Below are band gaps of 8 crystals of three elements. We calculated them with CP2K at the LDA level. We did not relax the structures again here. They had already been relaxed with PBE. The mean atomic mass is not a calculated result. It follows from the formula.

```
crystal    structure  band gap (eV)  mean atomic mass (u)
NaFe2As2      I4/mmm          0.000                 56.90
MnIn2Ni       P4/mmm          0.000                 85.82
Si5GeSb8          Pm          0.000                 84.80
AlCo4Ge        P-6m2          0.000                 55.89
Ti2Sn3O10       Cmmm          1.377                 40.79
PbSeO3        P2_1/m          2.574                 66.83
AlB4N5           R3m          2.732                 14.03
ZnAl2O4       spinel          3.721                 26.19
```

The band gap and the mean atomic mass tend to move in opposite directions. Compare PbSeO3 (band gap 2.574 eV, mean atomic mass 66.83 u) with AlCo4Ge (band gap 0.000 eV, mean atomic mass 55.89 u). Here the crystal with the larger band gap has the higher mean atomic mass. Among the entries, 3 contain oxygen. Their band gap averages 2.557 eV, while the other crystals average 0.546 eV.